Calculations with PBEsol, carried out in VASP 6.6.1, provide the change in volume per atom, distance to the site's neighbours and maximum gap near the Fermi level of the 7 point defects in crystals that contain phosphorus listed in the table below.

| crystal | crystal structure | defect | change in volume (%) | mean distance to neighbours (Å) | max. gap near the Fermi level (eV) |
|---|---|---|---|---|---|
| Al2AsP | P-4m2 | 12.5% Te | 1.1 | 2.6872 | 1.2 |
| AlGaAsP | Fmm2 | 12.5% Ni | -1.5 | 2.2477 | 0.6 |
| TaPO5 | C2/c | As-doped, cell of 28 atoms | 1.8 | 1.6963 | 3.6 |
| Ga2InBP4 | Pmm2 | 12.5% Zn | -0.5 | 2.2986 | 0.2 |
| AlInP2 | R3m | 7.14% Ge, −2.4% biaxial strain in the (0001) plane | 1.0 | 2.5013 | 0.6 |
| AlGa3In2P6 | Cm | 8.33% Si | 0.7 | 2.4164 | 1.0 |
| AlGa2InP4 | P-42m | Hg-doped, cell of 32 atoms | 1.1 | 2.5130 | 1.2 |

As a general tendency, rather than a rule, the crystals with a larger change in volume per atom are also those with a larger maximum gap near the Fermi level. Compared with AlGaAsP with 12.5% Ni, Ga2InBP4 with 12.5% Zn has the larger change in volume per atom (-0.5 % against -1.5 %) and nevertheless the smaller maximum gap near the Fermi level (0.2 eV against 0.6 eV), contrary to the tendency. Of the crystals in the table, As-doped TaPO5 has the largest change in volume per atom (1.8 %) and AlGaAsP with 12.5% Ni the smallest (-1.5 %).